Crystals that contain lead, calculated formation energy, volume per atom and density

This table holds calculated formation energy, volume per atom and density for 16 crystals that contain lead. The method is PBEsol, and the program is VASP. Unlike the other columns, mean atomic mass is taken from the formula rather than calculated.

| crystal | structure | formation energy (eV/atom) | mean atomic mass (u) | volume per atom (Å³) | density (g/cm³) |
|---|---|---|---|---|---|
| Nb2PbO6 | R3 | -2.48 | 54 | 13.46 | 6.70 |
| MoPbO5 | Amm2 | -1.41 | 55 | 15.05 | 6.04 |
| ScNbPb2O6 | P4/mmm | -2.35 | 65 | 13.29 | 8.10 |
| TiNbPb2O6 | Amm2 | -2.27 | 65 | 12.72 | 8.50 |
| NbSnPb2O6 | I4mm | -1.76 | 72 | 14.90 | 8.04 |
| CdPbO3 | R32 | -1.01 | 74 | 14.02 | 8.71 |
| HfTiPb2O6 | Pmm2 | -2.53 | 74 | 13.31 | 9.19 |
| Li2ZrPbSe4 | Pmm2 | -1.05 | 79 | 22.90 | 5.69 |
| Mn4HgPb | P-6m2 | 0.50 | 105 | 16.30 | 10.66 |
| Li2CdSnPb2 | R3m | -0.16 | 110 | 23.50 | 7.77 |
| LuPb2AsSe6 | P4/mmm | -0.29 | 114 | 27.75 | 6.81 |
| SiGe4Sn8Pb3 | P3m1 | 0.16 | 118 | 31.63 | 6.20 |
| YGaPb | P-62m | -0.42 | 122 | 24.03 | 8.43 |
| CdPb3Se4 | R-3m | -0.52 | 131 | 26.79 | 8.13 |
| Sn3Pb5Te4Se2S2 | P1 | -0.41 | 133 | 29.27 | 7.53 |
| Pb6Te3SeS2 | Cm | -0.44 | 147 | 29.85 | 8.20 |

- As mean atomic mass rises, volume per atom mostly rises too.
- Compare HfTiPb2O6 with MoPbO5. With 74 u, HfTiPb2O6 has the higher mean atomic mass (against 55 u), yet its volume per atom of 13.31 Å³ is smaller than the 15.05 Å³ of MoPbO5.
- Mean volume per atom: 13.82 Å³ for the 7 crystals that contain oxygen, 25.78 Å³ for the rest.
- Volume per atom ranges from 12.72 Å³ for TiNbPb2O6 to 31.63 Å³ for SiGe4Sn8Pb3.